Crystals of three elements compared by volume per atom and maximum zone-centre phonon frequency without LO shift

The table below lists the volume per atom and maximum zone-centre phonon frequency without LO shift of 9 crystals of three elements, all calculated with PBEsol in the unnamed code.

<table>
<tr><th>crystal</th><th>volume per atom (Å³)</th><th>max. phonon at Γ, no LO shift (cm⁻¹)</th></tr>
<tr><td>Ag2CO3 (P2_1/m)</td><td>12.3</td><td>1496.4</td></tr>
<tr><td>TiMo3N4 (P-6m2)</td><td>9.7</td><td>637.2</td></tr>
<tr><td>TaNbB2 (P-6m2)</td><td>14.4</td><td>608.8</td></tr>
<tr><td>Al2CuRu (Cmme)</td><td>13.1</td><td>493.4</td></tr>
<tr><td>ZrRu2Si2 (I4/mmm)</td><td>15.3</td><td>492.4</td></tr>
<tr><td>ZrTiSi2 (Pmc2_1)</td><td>16.0</td><td>437.5</td></tr>
<tr><td>NbAl10W (P312)</td><td>15.6</td><td>392.3</td></tr>
<tr><td>CeNiAs (P6_3/mmc)</td><td>18.5</td><td>272.8</td></tr>
<tr><td>Pt2SeS (P-6m2)</td><td>17.3</td><td>173.9</td></tr>
</table>

Of all the crystals listed, Ag2CO3 has the highest maximum zone-centre phonon frequency without LO shift and Pt2SeS the lowest maximum zone-centre phonon frequency without LO shift: 1496.4 cm⁻¹ and 173.9 cm⁻¹, respectively. As a rule, a larger volume per atom goes along with a lower maximum zone-centre phonon frequency without LO shift in this table, though it doesn't hold for every pair. Ag2CO3 and TiMo3N4 go against it. The volume per atom of Ag2CO3 is larger than that of TiMo3N4 (12.3 Å³ and 9.7 Å³), but the maximum zone-centre phonon frequency without LO shift of Ag2CO3 is higher: 1496.4 cm⁻¹ compared with 637.2 cm⁻¹.